# Computed formation energy, band gap, elastic constant C12 and Debye temperature of crystals of four elements

Calculations with PBE in VASP were carried out for 6 crystals of four elements. The table lists the resulting formation energy, band gap, elastic constant C12 and Debye temperature.

```
crystal	structure	formation energy (eV/atom)	band gap (eV)	C12 (GPa)	elastic Debye temperature (K)
Li2NbAsO6	R-3	-2.03	2.403	57.75	767.15
Li2NbAsO6	R3	-2.04	2.820	107.69	441.20
CsRbSnI6	F-43m	-1.02	0.206	6.00	82.96
MgZnCd2Se4	I-4	-0.80	1.116	40.80	212.89
Sr3LiTaO6	R-3c	-2.84	3.855	76.37	391.16
SrLi3InTe4	P-43m	-0.76	0.957	20.17	147.57
```

A higher elastic constant C12 mostly went together with a larger band gap. The trend did not hold for Li2NbAsO6 (R3) compared with Sr3LiTaO6. Although Li2NbAsO6 (R3) had the higher elastic constant C12 (107.69 GPa versus 76.37 GPa), its band gap (2.820 eV) was smaller than that of Sr3LiTaO6 (3.855 eV).